The following table gives the mean nearest-neighbour distance, formation energy and density of 8 crystals that contain nickel. The values are results of MACE-MPA-0 calculations carried out in MACE 0.3.16.

```
crystal,mean nearest-neighbour distance (Å),formation energy (eV/atom),density (g/cm³)
Al3Ni5 (Cmmm),2.44,-0.5635,6.7
NiSiAs (half-Heusler),2.47,-0.1135,5.8
Fe3Ni2AgPt6 (C2/m),2.67,-0.1320,15.1
Ti4Ni3IrSi4 (Pm),2.42,-0.8823,6.8
Co3Ni2Ru (P3m1),2.48,0.0878,9.5
NiPtSi2 (Pm),2.35,-0.5855,9.4
Fe5Ni4Pt (Pmmm),2.49,-0.0775,9.8
FeNiP (P-62m),2.23,-0.4753,7.4
```

- Of the crystals in the table, Co3Ni2Ru has the highest formation energy, at 0.0878 eV/atom, and Ti4Ni3IrSi4 the lowest, at -0.8823 eV/atom.
- Sorting the table by mean nearest-neighbour distance shows the formation energy increasing for the most part.
- The tendency fails for Fe3Ni2AgPt6 relative to Co3Ni2Ru: the mean nearest-neighbour distance is larger for Fe3Ni2AgPt6 (2.67 Å, as against 2.48 Å), whereas the formation energy is lower (-0.1320 eV/atom, as against 0.0878 eV/atom).
- The same holds for Ti4Ni3IrSi4 relative to FeNiP. Its mean nearest-neighbour distance is larger (2.42 Å against 2.23 Å), while its formation energy is lower (-0.8823 eV/atom against -0.4753 eV/atom).
- Averaged over the 3 crystals that contain silicon, the formation energy is -0.5271 eV/atom, against -0.2321 eV/atom for the others.